# Calculated band gaps of crystals of two elements

For 12 crystals of two elements, the band gaps were calculated with HSE06@PBE in GPAW and are given below. The structures used here come from an earlier relaxation with r2SCAN. The column for mean atomic mass is derived from the formula alone.

| crystal | band gap (eV) | mean atomic mass (u) |
|---|---|---|
| AlAs (Pa-3) | 1.0 | 51.0 |
| RbCl (rock salt) | 6.2 | 60.5 |
| Si11Ge (Cm) | 0.9 | 31.8 |
| SrO (rock salt) | 5.0 | 51.8 |
| ZrSe2 (Pca2_1) | 1.5 | 83.1 |
| MgSe (NiAs type) | 3.4 | 51.6 |
| RbI (rock salt) | 4.7 | 106.2 |
| BaO (rock salt) | 3.5 | 76.7 |
| Mg2Si (antifluorite) | 0.6 | 25.6 |
| RbBr (rock salt) | 5.4 | 82.7 |
| BaTe (rock salt) | 2.3 | 132.5 |
| MgO (wurtzite) | 5.1 | 20.2 |

- The largest band gap belongs to RbCl and the smallest band gap to Mg2Si.
- In this set, knowing the band gap gives no useful indication of the mean atomic mass.
- RbCl 6.2 eV, RbBr 5.4 eV, RbI 4.7 eV: with one element moving down its group, the band gap drops at every step.